Calculations with rev-vdW-DF2 in CP2K 2026.2 provide the Fermi velocity and Young's modulus of 8 crystals of two elements, which are given in the table below.

```
crystal     structure  mean Fermi velocity (×10⁵ m/s)  Young's modulus (GPa)
WC           wurtzite                           3.422                    180
WN           wurtzite                           4.014                    208
TaPt2          I4/mmm                           5.187                    205
Ta2Si    antifluorite                           5.647                     81
PdPb        NiAs type                           7.980                     62
YCd3            Fm-3m                           8.034                     60
NbN         rock salt                           8.201                    336
ZrN         rock salt                          10.195                    389
```

The Young's modulus does not follow the Fermi velocity in any evident way here.